### A table of density, band gap and mean nearest-neighbour distance for crystals of space group P4/nmm

For 10 crystals of space group P4/nmm, the density, band gap and mean nearest-neighbour distance were calculated with r2SCAN+D3(BJ), using the unnamed code. The results are gathered in the table below. The column with the mean atomic mass is not calculated. Its values follow from the formula of each crystal.

| crystal | density (g/cm³) | band gap (eV) | mean nearest-neighbour distance (Å) | mean atomic mass (u) |
|---|---|---|---|---|
| ZnSe | 5.4 | 2.09 | 2.500 | 72 |
| BaSnF4 | 5.4 | 3.90 | 2.317 | 55 |
| LaIO | 5.9 | 3.76 | 2.755 | 94 |
| ZnCuSn2O4 | 6.3 | 0.00 | 2.028 | 54 |
| LaBiS2O | 6.3 | 1.12 | 2.516 | 86 |
| TiNbSe | 6.7 | 0.00 | 2.643 | 73 |
| LuBiS2O | 7.4 | 1.00 | 2.441 | 93 |
| Bi2S2O | 7.6 | 1.10 | 2.497 | 100 |
| ZnHgSn2O4 | 7.8 | 0.00 | 2.113 | 71 |
| HfCd | 11.5 | 0.00 | 3.031 | 145 |

Of all the crystals listed, HfCd has the largest mean nearest-neighbour distance, at 3.031 Å. The smallest mean nearest-neighbour distance belongs to ZnCuSn2O4, at 2.028 Å. Crystals with a higher mean atomic mass tend to have a larger mean nearest-neighbour distance as well. An exception is Bi2S2O. Its mean atomic mass (100 u) is higher than that of TiNbSe (73 u), while its mean nearest-neighbour distance (2.497 Å) is smaller than that of TiNbSe (2.643 Å).